**Results for crystals of space group P6_3/mmc: shear modulus, mean nearest-neighbour distance, Debye temperature and elastic constant C12**

This table holds shear modulus, mean nearest-neighbour distance, Debye temperature and elastic constant C12 of 11 crystals of space group P6_3/mmc, each computed with PBEsol using Quantum ESPRESSO.

```
crystal  shear modulus (GPa)  mean nearest-neighbour distance (Å)  elastic Debye temperature (K)  C12 (GPa)
NiRu2                    137                                 2.55                            494        215
LiBC                     136                                 1.84                           1317         95
ZnMoN2                   114                                 2.12                            586        202
AlCuO2                    83                                 1.87                            623         78
GaCuO2                    62                                 1.88                            474         89
Ti3Al                     60                                 2.80                            487         94
InCuO2                    37                                 1.91                            340         80
Ag                        36                                 2.86                            240        108
Li3P                      35                                 2.46                            656         22
BaAuSb                    30                                 3.03                            200         50
Na3As                     14                                 2.94                            273         19
```

LiBC has the highest Debye temperature (1317 K), BaAuSb the lowest (200 K). Crystals with a higher Debye temperature mostly have a smaller mean nearest-neighbour distance. The comparison between NiRu2 and InCuO2 breaks the pattern. The Debye temperature is 494 K for NiRu2 and 340 K for InCuO2, but the mean nearest-neighbour distance of NiRu2, 2.55 Å, is larger than the 1.91 Å found for InCuO2. Going down the group in AlCuO2 623 K, GaCuO2 474 K, InCuO2 340 K, the Debye temperature goes down at each step.